The values of minimum direct gaps below were calculated, not measured. They cover 20 crystals that contain tellurium and were obtained with PBE0@PBE in GPAW. All structures come from an earlier relaxation with PBEsol. No calculation was needed for the mean atomic mass. The formula gives it.

| crystal | structure | mean atomic mass (u) | minimum direct gap (eV) |
|---|---|---|---|
| Cs2Te3 | Cmc2_1 | 129.72 | 1.57 |
| Mg4TeSe2S | Pmm2 | 51.85 | 3.51 |
| WTeO6 | R-3 | 50.93 | 4.57 |
| Mg6Te5Se | P-3m1 | 71.90 | 2.43 |
| MgZnTe2 | P6_3mc | 86.22 | 2.96 |
| Mg6TeSeS4 | P3 | 40.05 | 4.33 |
| Na3CaYTe4 | P-43m | 78.71 | 4.12 |
| Li2Te | antifluorite | 47.16 | 4.71 |
| Mg7ZnTe2Se6 | Amm2 | 60.28 | 3.30 |
| In2TeS | Pmn2_1 | 97.32 | 2.13 |
| Cd8Te5S3 | P3m1 | 102.09 | 1.47 |
| Be4TeO7 | F-43m | 22.97 | 4.02 |
| Sr2ZnTeO6 | C2/m | 46.42 | 3.97 |
| MgZn2CdTe4 | Cm | 97.23 | 2.78 |
| Mg2ZnCdTe4 | P3m1 | 92.10 | 2.68 |
| ZnCd3Te4 | P-43m | 114.13 | 2.34 |
| Ge2SnTe2Se | P3m1 | 99.69 | 1.03 |
| CdTe | zinc blende | 120.00 | 2.18 |
| Mg2Zn4Te3S3 | P3m1 | 65.76 | 2.23 |
| Zn4TeSe2S | Pmm2 | 72.39 | 2.78 |

The minimum direct gap ranges from 1.03 eV for Ge2SnTe2Se to 4.71 eV for Li2Te. Where the mean atomic mass is higher, the minimum direct gap is usually smaller. One exception involves MgZn2CdTe4 and Mg2Zn4Te3S3. Of the two, MgZn2CdTe4 has the higher mean atomic mass, 97.23 u to 65.76 u. Its minimum direct gap, at 2.78 eV, is larger than the 2.23 eV of Mg2Zn4Te3S3. The 3 crystals that contain oxygen have a mean minimum direct gap of 4.19 eV. The others average 2.74 eV.

The calculations say nothing about whether each crystal can be made. Some are only known on paper.